## Point defects in crystals that contain silicon: maximum atomic spin moment and maximum gap near the Fermi level

This table gives calculated maximum atomic spin moment and maximum gap near the Fermi level for 13 point defects in crystals that contain silicon. The calculations used LDA and were run in CP2K. All structures had been relaxed with PBEsol before these calculations.

| crystal | crystal structure | defect | max. spin moment of an atom (μB) | max. gap near the Fermi level (eV) |
|---|---|---|---|---|
| SiO2 | P3_221 | 5.56% N | 0.86 | 5.29 |
| SiGeS4 | I-4 | P-doped, cell of 30 atoms | 0.75 | 1.15 |
| Si2N2O | Cmc2_1 | H interstitial, cell of 41 atoms | 0.74 | 2.76 |
| ZnSiO3 | R32 | Cu-doped, cell of 40 atoms | 0.58 | 2.15 |
| Mg2SiSnN4 | I-4 | Mg vacancy (site 2 of 2), cell of 31 atoms | 0.52 | 1.16 |
| ZrSiO4 | Imm2 | 25% Sb, −1.5% biaxial strain in the (110) plane | 0.45 | 2.84 |
| Y2Si2O7 | C2/m | 16.7% Al | 0.40 | 4.63 |
| Si5GeN8 | I-4 | N vacancy (next to 1 Ge and 2 Si), cell of 27 atoms | 0.38 | 1.24 |
| ZnSiN2 | P3m1 | N vacancy (next to 1 Si), −0.75% biaxial strain in the (0001) plane, cell of 35 atoms | 0.27 | 0.58 |
| Ge2SiN4 | Cc | Ga-doped, cell of 28 atoms | 0.14 | 2.61 |
| Si3Ge3N8 | C2 | Ga-doped, cell of 28 atoms | 0.11 | 2.67 |
| Mg2SiSnO6 | R3 | Ga-doped, cell of 40 atoms | 0.08 | 3.30 |
| SiC | zinc blende | C vacancy, cell of 53 atoms | 0.00 | 1.47 |

Knowing the maximum gap near the Fermi level of a crystal in this table says little about its maximum atomic spin moment. Of all entries, SiO2 with 5.56% N has the largest maximum atomic spin moment (0.86 μB) and the C vacancy in SiC the smallest maximum atomic spin moment (0.00 μB).